For 13 crystals that contain magnesium, band gap and formation energy were computed with GPAW at the PBE level and are collected below. Mean atomic mass is derived from composition, not from the calculations.

```
crystal        structure  band gap (eV)  mean atomic mass (u)  formation energy (eV/atom)
MgTiO3              Pnma            2.4                  24.0                     -2.8574
MgAlInO4            Imma            2.6                  32.9                     -2.3336
MgZn2O3           C222_1            1.5                  33.8                     -1.8128
Mg2NbAlS6             R3            0.9                  36.1                     -1.0968
Mg3CdS4             P3m1            2.2                  39.2                     -1.2413
Mg3Cd3Sn2O8         Pmm2            0.0                  48.5                     -1.4744
MgCuAsCl           I-4m2            0.0                  49.6                     -0.4645
BaMgCdTeO6         F-43m            0.2                  49.8                     -1.7227
Mg3Zn2Cd3S8         C2/m            0.8                  49.8                     -0.8428
MgMn6Al2GaAs3      P-6m2            0.0                  54.0                     -0.1736
Mg2Bi              P-6m2            0.0                  85.9                     -0.0089
MgZnTe2             Cmmm            1.5                  86.2                     -0.6221
MgAu4Sn            F-43m            0.0                 155.1                     -0.1583
```

The data show a tendency for formation energy to be lower where band gap is larger. This does not hold for MgZnTe2 and Mg3Cd3Sn2O8: MgZnTe2 has the larger band gap (1.5 eV against 0.0 eV), but its formation energy is higher (-0.6221 eV/atom against -1.4744 eV/atom). A further exception is Mg2NbAlS6: its band gap of 0.9 eV is larger than the 0.2 eV of BaMgCdTeO6, yet its formation energy of -1.0968 eV/atom is higher than that of BaMgCdTeO6 (-1.7227 eV/atom).